This table collects the band gaps of 12 crystals that contain zirconium. The values come from HSE06 calculations carried out in Quantum ESPRESSO 7.5. Relaxation of the structures was done separately, with PBEsol, before the present calculations. Mean atomic masses are taken from the formulas, not from the calculations.

```json
[
  {"crystal": "ZrSiS", "structure": "P4/nmm", "mean atomic mass (u)": 50.46, "band gap (eV)": 0.00},
  {"crystal": "Ba2ZrTiO6", "structure": "P4/mmm", "mean atomic mass (u)": 50.97, "band gap (eV)": 3.33},
  {"crystal": "Sr2ZrTiO6", "structure": "I4/m", "mean atomic mass (u)": 41.03, "band gap (eV)": 4.26},
  {"crystal": "Ba2ZrTiO6", "structure": "Amm2", "mean atomic mass (u)": 50.97, "band gap (eV)": 4.30},
  {"crystal": "Zr2HfTiO8", "structure": "C222", "mean atomic mass (u)": 44.73, "band gap (eV)": 4.54},
  {"crystal": "BaSrZrHfO6", "structure": "F-43m", "mean atomic mass (u)": 59.07, "band gap (eV)": 4.83},
  {"crystal": "ZrO2", "structure": "I4_1/amd", "mean atomic mass (u)": 41.07, "band gap (eV)": 5.54},
  {"crystal": "ZrO2", "structure": "P4_2/nmc", "mean atomic mass (u)": 41.07, "band gap (eV)": 5.66},
  {"crystal": "ZrO2", "structure": "Pnma", "mean atomic mass (u)": 41.07, "band gap (eV)": 5.96},
  {"crystal": "ZrHfO4", "structure": "I4_1/a", "mean atomic mass (u)": 55.62, "band gap (eV)": 5.96},
  {"crystal": "ZrTiSi2O8", "structure": "P1", "mean atomic mass (u)": 26.94, "band gap (eV)": 5.97},
  {"crystal": "ZrHf3O8", "structure": "I-42m", "mean atomic mass (u)": 62.89, "band gap (eV)": 6.15}
]
```

Of all entries, ZrHf3O8 has the largest band gap, at 6.15 eV. ZrSiS has the smallest, at 0.00 eV. The data give no clear trend of band gap with mean atomic mass. ZrSiS and Ba2ZrTiO6 (P4/mmm) are close in mean atomic mass, at 50.46 u and 50.97 u, yet well apart in band gap, at 0.00 eV and 3.33 eV.